## Transverse speed of sound, longitudinal speed of sound and entropy at 298 K of crystals that contain tellurium from calculation

For 11 crystals that contain tellurium, the following table gives the transverse speed of sound, longitudinal speed of sound and entropy at 298 K. These values come from calculations with PBEsol, carried out in VASP 6.6.1.

| crystal | transverse speed of sound (km/s) | longitudinal speed of sound (km/s) | entropy at 298 K (J/(K·mol of atoms)) |
|---|---|---|---|
| ZnTe (zinc blende) | 2.06 | 3.82 | 41 |
| MgHgTe2 (P-4m2) | 1.46 | 3.08 | 46 |
| Zn4Te3O (P-43m) | 1.74 | 3.82 | 39 |
| Zn2TeS (R3m) | 2.30 | 4.33 | 36 |
| Ga2CdTe4 (I-4) | 1.74 | 3.06 | 44 |
| RuTe2 (Pa-3) | 3.04 | 5.16 | 32 |
| Mg4Te3Se (Cm) | 1.79 | 3.83 | 38 |
| Mg2TeSe (P-4m2) | 1.91 | 4.06 | 36 |
| Tl2CdTe4 (I-4) | 1.34 | 2.43 | 51 |
| RhTe2 (Pa-3) | 2.53 | 4.61 | 38 |
| CdPb3Te4 (R-3m) | 1.54 | 3.00 | 54 |

The two ends of the table in longitudinal speed of sound are RuTe2, with 5.16 km/s, and Tl2CdTe4, with 2.43 km/s, the former having the highest longitudinal speed of sound and the latter the lowest longitudinal speed of sound. On the whole, the longitudinal speed of sound and the entropy at 298 K move in opposite directions: where the longitudinal speed of sound is higher, the entropy at 298 K is mostly lower, with some exceptions.

Compare RhTe2 with Mg2TeSe: RhTe2 has the higher longitudinal speed of sound, 4.61 km/s against 4.06 km/s, while its entropy at 298 K of 38 J/(K·mol of atoms) is higher than the 36 J/(K·mol of atoms) of Mg2TeSe. The 3 crystals that contain cadmium have a mean longitudinal speed of sound of 2.83 km/s, compared with 4.09 km/s for the remaining ones.